# Volume per atom and density of crystals of space group Pm-3m

For 14 crystals of space group Pm-3m, the volume per atom and density were calculated with PBE using VASP, and the results are given below. The mean atomic mass is not a calculated result but follows from the formula.

| crystal | mean atomic mass (u) | volume per atom (Å³) | density (g/cm³) |
|---|---|---|---|
| InC3S | 36.6 | 10.51 | 5.8 |
| TiTa3N4 | 80.8 | 10.53 | 12.7 |
| Mo3N4 | 49.1 | 10.62 | 7.7 |
| Li3HSe | 20.2 | 12.24 | 2.7 |
| B7Se | 19.3 | 12.69 | 2.5 |
| Be3Ga2 | 33.3 | 15.65 | 3.5 |
| Al4Co | 33.4 | 18.29 | 3.0 |
| Na3LaO3 | 36.6 | 18.90 | 3.2 |
| Ru4Sn | 104.6 | 20.99 | 8.3 |
| Cu2Au3 | 143.6 | 21.22 | 11.2 |
| TiPb3O | 137.1 | 23.60 | 9.6 |
| Zr3W3Pb | 147.5 | 24.16 | 10.1 |
| GeSn3P | 91.9 | 31.06 | 4.9 |
| Ba4Nb | 128.4 | 50.42 | 4.2 |

Of all entries, Ba4Nb has the largest volume per atom (50.42 Å³) and InC3S the smallest (10.51 Å³). Crystals with a higher mean atomic mass mostly have a larger volume per atom as well. InC3S and B7Se go against this tendency. The mean atomic mass of InC3S is higher (36.6 u against 19.3 u), yet its volume per atom is smaller: 10.51 Å³ against 12.69 Å³.